Using UPET with PET-OMAD-S, I obtained shear modulus, bulk modulus and formation energy for 6 crystals of space group Fdd2. These are listed in the table.

| crystal | shear modulus (GPa) | bulk modulus (GPa) | formation energy (eV/atom) |
|---|---|---|---|
| TiAl3WSn | 47.2 | 90.6 | 0.0631 |
| AlGaInAs3 | 31.2 | 60.1 | -0.3010 |
| TaNb2P3 | 98.5 | 185.0 | -1.0790 |
| NaLiH4N2 | 15.1 | 21.4 | -0.4755 |
| As2Se5 | 6.1 | 6.0 | 0.0176 |
| Nb4AsP3 | 89.2 | 172.0 | -1.0023 |

If I sort the table by bulk modulus, it is also sorted by shear modulus. The largest value of shear modulus in this set, 98.5 GPa, is that of TaNb2P3. The smallest, 6.1 GPa, is that of As2Se5.